Calculated maximum zone-centre phonon frequency without LO shift and volume per atom of crystals that contain molybdenum

For 14 crystals that contain molybdenum, the table gives the maximum zone-centre phonon frequency without LO shift and volume per atom as calculated with PBE+D3(BJ) in the unnamed plane-wave code.

\begin{tabular}{lrr}
\hline
crystal & max. phonon at Γ, no LO shift (cm⁻¹) & volume per atom (Å³) \\
\hline
TaMoTe2Se2 (P-6m2) & 328.4 & 22.393 \\
MoTeSe (R3m) & 317.8 & 21.773 \\
MoSn3S8 (P-6m2) & 384.9 & 20.778 \\
Mo2TeSe3 (P3m1) & 342.7 & 20.769 \\
WMoSe4 (Pmma) & 338.5 & 19.802 \\
MoSe2 (R3m) & 346.1 & 19.693 \\
Mo4Te3 (R-3m) & 304.8 & 18.994 \\
NbMoS4 (P-6m2) & 444.7 & 17.993 \\
Mo2SeS3 (P3m1) & 461.2 & 17.873 \\
MoS2 (R3m) & 462.9 & 17.212 \\
ReMoS4 (Pm) & 402.1 & 17.030 \\
ReMoS4 (P-6m2) & 453.0 & 17.020 \\
Ta2Mo2O11 (R-3m) & 1026.9 & 15.703 \\
TaMoN2Cl2 (P-6m2) & 642.8 & 14.550 \\
\hline
\end{tabular}

Of the crystals in the table, TaMoTe2Se2 has the largest volume per atom, 22.393 Å³, and TaMoN2Cl2 the smallest volume per atom, 14.550 Å³. In most cases, where the volume per atom is larger, the maximum zone-centre phonon frequency without LO shift is lower.

MoSn3S8 and Mo4Te3 depart from this pattern. The volume per atom is larger for MoSn3S8 (20.778 Å³) than for Mo4Te3 (18.994 Å³), yet the maximum zone-centre phonon frequency without LO shift of MoSn3S8, at 384.9 cm⁻¹, is higher than the 304.8 cm⁻¹ found for Mo4Te3. The mean volume per atom is 20.982 Å³ for the 4 crystals that contain tellurium and 17.765 Å³ for the others.